The table below lists the minimum direct gaps of 12 crystals that contain zirconium, as calculated with r2SCANh in VASP. Relaxation of the crystal structures was carried out in advance with PBE. It should be kept in mind that the mean atomic mass is determined by the formula, not by the calculations.

```
crystal    structure  minimum direct gap (eV)  mean atomic mass (u)
ZrGeO4         P-4m2                     2.22                 37.98
ZrTiO4         P-4m2                     3.63                 33.85
ZrTiO4          P2_1                     3.87                 33.85
ZrHf2TiO8       Amm2                     4.10                 52.01
ZrSiO4       P-42_1m                     4.13                 30.55
ZrHf2TiO8       Pmm2                     4.85                 52.01
ZrHf2SiO8       Amm2                     5.04                 50.36
Sr2ZrHfO6       P4/m                     5.05                 54.09
ZrO2          Pca2_1                     5.38                 41.07
Zr3HfO8        P-4m2                     5.54                 48.35
ZrHfO4         P-4m2                     5.75                 55.62
ZrHfO4          Pban                     5.78                 55.62
```

The minimum direct gap ranges from 2.22 eV for ZrGeO4 to 5.78 eV for ZrHfO4 (Pban). A higher mean atomic mass is, for the most part, accompanied by a larger minimum direct gap. ZrHf2TiO8 (Amm2) departs from this trend. Its mean atomic mass is higher than that of ZrO2 (52.01 u against 41.07 u), yet its minimum direct gap is smaller (4.10 eV against 5.38 eV). The comparison of ZrGeO4 with ZrSiO4 likewise departs from the trend. Here ZrGeO4 exhibits the higher mean atomic mass (37.98 u versus 30.55 u), yet its minimum direct gap of 2.22 eV is smaller than the 4.13 eV found for ZrSiO4. A mean minimum direct gap of 5.16 eV is found for the 7 crystals that contain hafnium, as against 3.85 eV for the rest of the table.